The table below lists the volume per atom, formation energy and minimum optical phonon frequency of 10 crystals that contain hydrogen, all calculated at the PBE+D3(BJ) level with Quantum ESPRESSO.

<table>
<tr><th>crystal</th><th>structure</th><th>volume per atom (Å³)</th><th>formation energy (eV/atom)</th><th>min. optical phonon at Γ (cm⁻¹)</th></tr>
<tr><td>H2O</td><td>I4_1/amd</td><td>6.33</td><td>-1.037</td><td>184</td></tr>
<tr><td>MgH2O2</td><td>P-3m1</td><td>7.97</td><td>-1.785</td><td>281</td></tr>
<tr><td>AlHO2</td><td>Cmc2_1</td><td>7.99</td><td>-2.344</td><td>227</td></tr>
<tr><td>MgZnH4O4</td><td>C2/m</td><td>8.03</td><td>-1.470</td><td>143</td></tr>
<tr><td>CaH2O2</td><td>P-3m1</td><td>10.64</td><td>-1.955</td><td>249</td></tr>
<tr><td>Li5PH2</td><td>P4/mmm</td><td>12.51</td><td>-0.503</td><td>249</td></tr>
<tr><td>Ca2H2BrCl</td><td>P4mm</td><td>17.50</td><td>-1.597</td><td>108</td></tr>
<tr><td>Na5PH2</td><td>P4/mmm</td><td>20.70</td><td>-0.191</td><td>109</td></tr>
<tr><td>K5PH2</td><td>P4/mmm</td><td>30.20</td><td>-0.172</td><td>56</td></tr>
<tr><td>Rb5PH2</td><td>P4/mmm</td><td>36.60</td><td>-0.127</td><td>36</td></tr>
</table>

The volume per atom and the formation energy broadly rise together: where the one is larger, the other is usually higher as well. Compare CaH2O2 with H2O: the volume per atom is larger for CaH2O2 (10.64 Å³, against 6.33 Å³), whereas the formation energy is lower (-1.955 eV/atom, against -1.037 eV/atom). For the other crystals the mean formation energy is -1.698 eV/atom, while for the 4 that contain phosphorus it is -0.248 eV/atom.